Consider the following 9 crystals of space group I-4m2. Their minimum direct gaps were calculated using GPAW 26.7.0 at the r2SCAN level, and the results are given in the table. All geometries were taken from earlier relaxations with LDA. We should add that the mean atomic mass comes from the formula of each crystal rather than from the calculations.

```
crystal     minimum direct gap (eV)  mean atomic mass (u)
Ga2InSb2As                      0.3                 95.45
Ga3Sb2As                        0.6                 87.94
GaIn2As3                        0.4                 87.35
Al2InSb2As                      0.9                 81.20
Al2GaAs3                        1.9                 58.08
Ga3AsP2                         1.8                 57.67
Sc2SeS2                         0.8                 46.60
HfSiO4                          4.6                 45.10
ZrTiO4                          3.0                 33.85
```

Crystals with a higher mean atomic mass tend, on the whole, to have a smaller minimum direct gap. Compare Al2GaAs3 with Sc2SeS2: Al2GaAs3 has the higher mean atomic mass, 58.08 u as against 46.60 u, and yet its minimum direct gap (1.9 eV) is larger than that of Sc2SeS2 (0.8 eV). The minimum direct gap is largest for HfSiO4 (4.6 eV) and smallest for Ga2InSb2As (0.3 eV).